# Table of minimum direct gap and minimum optical phonon frequency: crystals of three elements

The table lists minimum direct gap and minimum optical phonon frequency for 11 crystals of three elements. All values were calculated with PBEsol in VASP 6.6.1.

| crystal | structure | minimum direct gap (eV) | min. optical phonon at Γ (cm⁻¹) |
|---|---|---|---|
| Ca2NCl | R-3m | 2.239 | 129.6 |
| K5AgSe3 | P-62m | 1.103 | 24.9 |
| Al2GaN3 | P-3m1 | 3.958 | 168.2 |
| GeSn2N4 | P2_1/m | 0.542 | 61.8 |
| LiInCl2 | P4/mmm | 2.578 | -137.1 |
| Al4SeS3 | Pm | 1.822 | 65.3 |
| Zr3TiSe8 | P-43m | 0.274 | -41.2 |
| Mg2SiO4 | I-42d | 4.703 | 121.9 |
| AlGaSe3 | Pmn2_1 | 0.545 | -53.0 |
| CsAsF6 | R-3m | 5.442 | 39.3 |
| SrZnF4 | P4/mmm | 4.116 | -93.4 |

In this table, minimum optical phonon frequency and minimum direct gap show no clear relation. The table lists imaginary phonon frequencies as negative numbers. Any such value shows that the structure is not stable in this form.